Table of gap between filled and empty levels and outward shift of the neighbours for point defects in crystals that contain oxygen

The gap between filled and empty levels and outward shift of the neighbours of 10 point defects in crystals that contain oxygen are collected here. Each value is the result of a calculation with PBEsol in the unnamed plane-wave code.

```
crystal    crystal structure                                                     defect  gap between filled and empty levels (eV)  mean outward shift of neighbours (Å)
Cu2O                   Pn-3m                                O vacancy, cell of 23 atoms                                       0.9                                 -0.32
MgZnO2                  R-3m                                O vacancy, cell of 63 atoms                                       1.8                                 -0.05
Al4SnO8                 C2/m                 O vacancy (next to 4 Al), cell of 38 atoms                                       2.0                                 -0.03
MgCoGeO4                Imma  O vacancy (next to 1 Co, 1 Ge and 2 Mg), cell of 27 atoms                                       0.2                                 -0.02
GaInCu2O4               C2/m                               Cu vacancy, cell of 31 atoms                                       0.0                                  0.02
HfTiO4                  P2_1                  O vacancy (site 1 of 4), cell of 23 atoms                                       0.3                                  0.03
ScAlIn2O6              P-6m2                 O vacancy (next to 3 Al), cell of 39 atoms                                       0.4                                  0.05
InCu7O4                 C2/m                 Cu vacancy (site 2 of 4), cell of 23 atoms                                       0.0                                  0.05
Mn2FeCuO6                 R3                               Cu vacancy, cell of 39 atoms                                       0.0                                  0.05
TiNiO3                   R-3                               Ni vacancy, cell of 39 atoms                                       0.0                                  0.12
```

There is a broad trend in the table. A larger gap between filled and empty levels tends to go with a smaller outward shift of the neighbours, though not in every case. Not every crystal fits. The O vacancy in ScAlIn2O6 has the larger gap between filled and empty levels (0.4 eV, against 0.0 eV for the Cu vacancy in GaInCu2O4) but the larger outward shift of the neighbours (0.05 Å, against 0.02 Å).